# Films that contain nickel: calculated net spin moment per atom, work function and surface energy

The net spin moment per atom, work function and surface energy shown below for 8 films that contain nickel were calculated with PBEsol, with every run done in the unnamed plane-wave code.

| crystal | crystal structure | film | net moment per atom (μB) | work function (eV) | surface energy (J/m²) |
|---|---|---|---|---|---|
| Fe5Co4Ni(110) | P4/mmm | 7.9 Å | 2.139 | 4.959 | 2.5 |
| Fe2Co3Ni(110) | Pmm2 | 4.0 Å | 1.873 | 4.989 | 2.4 |
| Fe2Ni(001) | I4/mmm | 22.2 Å | 1.839 | 4.846 | 3.0 |
| FeNi(100) | C2 | 6.0 Å | 1.716 | 5.047 | 2.4 |
| FeCo4Ni4(001) | I4/mmm | 6.9 Å | 1.368 | 4.856 | 2.8 |
| Ni3Pd(110) | Pmmm | 4.1 Å | 0.620 | 5.182 | 2.0 |
| CrNi3(11-20) | P-6m2 | 3.7 Å | 0.392 | 4.575 | 2.8 |
| CoNiB(010) | Ima2 | 9.8 Å | 0.165 | 4.405 | 3.3 |

- Sorting the table by surface energy shows the work function mostly decreasing as the surface energy increases.
- Fe2Ni(001) goes against the trend when set beside CrNi3(11-20). Its surface energy is higher, 3.0 J/m² against 2.8 J/m², while its work function is larger, 4.846 eV against 4.575 eV.
- CoNiB(010) has the highest surface energy in the set, at 3.3 J/m², while the lowest surface energy belongs to Ni3Pd(110), at 2.0 J/m².